## Calculated net spin moment per atom, work function and mean nearest-neighbour distance of films that contain platinum

Below are 8 films that contain platinum with their net spin moment per atom, work function and mean nearest-neighbour distance, all computed with PBE using VASP 6.6.1.

| crystal | crystal structure | film | net moment per atom (μB) | work function (eV) | mean nearest-neighbour distance (Å) |
|---|---|---|---|---|---|
| MnPtSb(110) | half-Heusler | 8.8 Å | 1.346 | 4.49 | 2.625 |
| Ni3CuPt2(110) | – | 12 Å, Cu at the surface | 0.463 | 4.68 | 2.555 |
| Co2Ni2PdPt(001) | – | 13 Å, Pd at the surface | 0.972 | 4.72 | 2.518 |
| NiPt(11-20) | R-3m | 6.8 Å | 0.570 | 4.80 | 2.542 |
| Co2PdPt(110) | Pmmm | 4.4 Å | 1.197 | 5.11 | 2.521 |
| FeCoPt(0001) | – | 12 Å, Pt at the surface | 1.559 | 5.12 | 2.496 |
| Al3Co5Pt2(110) | – | 10 Å, Pt at the surface | 0.476 | 5.27 | 2.464 |
| Ni3Pt(10-10) | – | 9 Å, Pt at the surface | 0.567 | 5.46 | 2.471 |

- The mean nearest-neighbour distance is largest for MnPtSb(110) (2.625 Å) and smallest for Al3Co5Pt2(110) (2.464 Å).
- A larger work function generally goes with a smaller mean nearest-neighbour distance here, though not in every case.
- An exception: NiPt(11-20) has a larger work function than Co2Ni2PdPt(001) (4.80 eV against 4.72 eV), yet its mean nearest-neighbour distance is larger (2.542 Å against 2.518 Å).